# Crystals that contain nitrogen: elastic constant C33 and density

The table below lists the elastic constant C33 and density of 12 crystals that contain nitrogen, all calculated with SevenNet-l3i5 in SevenNet.

```
crystal	C33 (GPa)	density (g/cm³)
GaInAsN (R3m)	135	5.8
Cd3BN3 (P4/mmm)	143	6.6
Sc2Ga2SbN5 (I-4m2)	191	5.0
Ti2SiN (R3m)	295	4.6
HfTiTaN3 (P3m1)	324	11.6
NbMoN (P3m1)	372	8.6
HfTi3TaN5 (R3m)	383	9.3
MoN (wurtzite)	534	7.6
W2MoN3 (P-6m2)	626	13.5
ZrWMo2N4 (P-3m1)	667	10.0
TaNb2CN2 (P-6m2)	683	10.0
TaNbN2 (P-3m1)	787	11.4
```

Of the crystals listed, TaNbN2 has the highest elastic constant C33 (787 GPa) and GaInAsN the lowest (135 GPa). As a general trend, a crystal with a higher elastic constant C33 tends to have a higher density too. The trend does not hold for MoN and HfTiTaN3. Although the elastic constant C33 of MoN is higher (534 GPa against 324 GPa), its density of 7.6 g/cm³ is lower than the 11.6 g/cm³ of HfTiTaN3.